### Calculated mean nearest-neighbour distance and density across crystals of space group P6_3mc

Using PBE+D4 in CP2K, we calculated the mean nearest-neighbour distance and density of 8 crystals of space group P6_3mc, and the results are listed below.

| crystal | mean nearest-neighbour distance (Å) | density (g/cm³) |
|---|---|---|
| AlPO4 | 1.5653 | 1.89 |
| SiC | 1.8808 | 3.24 |
| CaIn2AsP | 2.7249 | 4.84 |
| GaSe | 2.4614 | 5.05 |
| AlGa2Sb3 | 2.6587 | 5.06 |
| GaInSe2 | 2.5757 | 5.27 |
| GaInTe2 | 2.6980 | 5.57 |
| CaIn2BiP | 2.8260 | 5.75 |

In most cases, the crystals with a higher density also show a larger mean nearest-neighbour distance. Exceptions exist. Take GaInSe2: its density, 5.27 g/cm³, is higher than that of CaIn2AsP, 4.84 g/cm³. Yet its mean nearest-neighbour distance, 2.5757 Å, is smaller than that of CaIn2AsP, 2.7249 Å. For mean nearest-neighbour distance, the extremes are CaIn2BiP (2.8260 Å), with the largest value, and AlPO4 (1.5653 Å), with the smallest value.